## Computed band gap, effective electron mass and formation energy for crystals of three elements

This report covers 10 crystals of three elements. Their band gap, effective electron mass and formation energy were obtained from PBEsol calculations carried out in GPAW and are given in the following table. The mean atomic mass listed in the table is not a result of the calculations but follows directly from the chemical formula.

```
crystal,structure,mean atomic mass (u),band gap (eV),electron mass (mₑ),formation energy (eV/atom)
Na3ClF2,C2/c,23.7,4.9,0.49,-2.347
Na2SO4,Cmcm,20.3,5.1,0.52,-1.875
KNaBr2,P-3m1,55.5,4.1,0.34,-1.743
Na3ICl2,C2/c,44.5,3.8,0.34,-1.684
Si2N2O,Imm2,20.0,4.8,0.50,-1.641
CaAl2Se4,I-4,58.6,2.9,0.24,-1.138
NaLiSe,P4/nmm,36.3,2.4,0.25,-1.119
CsRbSe,P4/mmm,99.1,1.8,0.32,-1.075
Zn3TeS2,R3,64.6,1.0,0.15,-0.629
ZrSiC2,R3m,35.8,0.9,0.49,0.030
```

A larger effective electron mass is, for the most part, accompanied by a lower mean atomic mass. KNaBr2 and NaLiSe form an exception: the larger effective electron mass belongs to KNaBr2 (0.34 mₑ, compared with 0.25 mₑ), whereas its mean atomic mass (55.5 u) is higher than that of NaLiSe (36.3 u). Likewise, CsRbSe has a larger effective electron mass than CaAl2Se4 (0.32 mₑ and 0.24 mₑ, respectively), while the mean atomic mass of CsRbSe, 99.1 u, is higher than the value of 58.6 u found for CaAl2Se4. The values of effective electron mass are bounded by those of Na2SO4 and Zn3TeS2, at 0.52 mₑ and 0.15 mₑ respectively. The 3 crystals that contain selenium have a mean effective electron mass of 0.27 mₑ, compared with 0.40 mₑ for the others.